Density and elastic constant C11 across crystals of two elements

The following table covers 10 crystals of two elements and gives their density and elastic constant C11 as calculated with r2SCAN+D3(BJ) in VASP.

| crystal | structure | density (g/cm³) | C11 (GPa) |
|---|---|---|---|
| SnS2 | R-3m | 4.40 | 136.6 |
| CO2 | rutile | 1.80 | 11.8 |
| SnC | zinc blende | 6.77 | 222.3 |
| As3P | R-3m | 5.18 | 141.1 |
| AlAs | Pa-3 | 4.07 | 141.8 |
| LiI | wurtzite | 3.47 | 24.8 |
| MgCl2 | CdI2 type | 2.42 | 79.9 |
| Ca2Si | antifluorite | 1.99 | 91.9 |
| TiS2 | CdI2 type | 3.26 | 158.0 |
| BSb | zinc blende | 6.14 | 200.8 |

At 6.77 g/cm³, the density of SnC is the highest in the set. CO2 has the lowest, 1.80 g/cm³. A higher elastic constant C11 usually goes with a higher density in this set. TiS2 and SnS2 go the other way. TiS2 has the higher elastic constant C11, 158.0 GPa against 136.6 GPa, and still its density is lower, 3.26 g/cm³ against 4.40 g/cm³.